### Calculated ionisation energy, minimum direct gap and electron affinity for films with (10-10) faces

Calculated with HSE06@PBE in GPAW, the ionisation energy, minimum direct gap and electron affinity of 14 films with (10-10) faces are collected in the table below. Before these calculations, all structures had been relaxed with PBE.

| crystal | crystal structure | film | ionisation energy (eV) | minimum direct gap (eV) | electron affinity (eV) |
|---|---|---|---|---|---|
| Al3Ga3Sb3As2P(10-10) | P31m | 6.3 Å | 5.4 | 1.4 | 4.4 |
| Zn2SeS(10-10) | P6_3mc | 6.8 Å | 6.4 | 2.8 | 3.6 |
| CdTe(10-10) | wurtzite | 12.1 Å | 5.7 | 1.8 | 3.9 |
| AlN(10-10) | wurtzite | 13.5 Å | 6.6 | 4.0 | 2.6 |
| Al5InN6(10-10) | P31m | 4.8 Å | 6.5 | 2.8 | 3.6 |
| Al5GaAs6(10-10) | P31m | 12.1 Å | 5.7 | 2.3 | 3.7 |
| MgO(10-10) | wurtzite | 11.5 Å | 6.8 | 4.5 | 2.4 |
| CsInI2(10-10) | P-3m1 | 13.4 Å | 5.6 | 3.2 | 2.5 |
| Na2LiF3(10-10) | P-3m1 | 5.5 Å | 9.3 | 7.9 | 1.5 |
| BN(10-10) | wurtzite | 15.5 Å | 7.3 | 6.2 | 2.0 |
| Pb3Te2Se(10-10) | P-3m1 | 11.8 Å | 4.9 | 1.0 | 4.0 |
| AlIn5N6(10-10) | P31m | 10.5 Å | 6.0 | 1.3 | 4.7 |
| SiGe(10-10) | R-3m | 5.7 Å, H-capped | 5.4 | 2.3 | 3.0 |
| KAlMo2O8(10-10) | P-3m1 | 4.9 Å | 7.4 | 2.1 | 5.5 |

Na2LiF3(10-10) has the highest ionisation energy, 9.3 eV, while Pb3Te2Se(10-10) has the lowest, 4.9 eV. Where the ionisation energy is higher, the minimum direct gap is usually larger too. KAlMo2O8(10-10) and CsInI2(10-10) run against this tendency: KAlMo2O8(10-10) has the higher ionisation energy (7.4 eV against 5.6 eV), yet its minimum direct gap is smaller, 2.1 eV against 3.2 eV.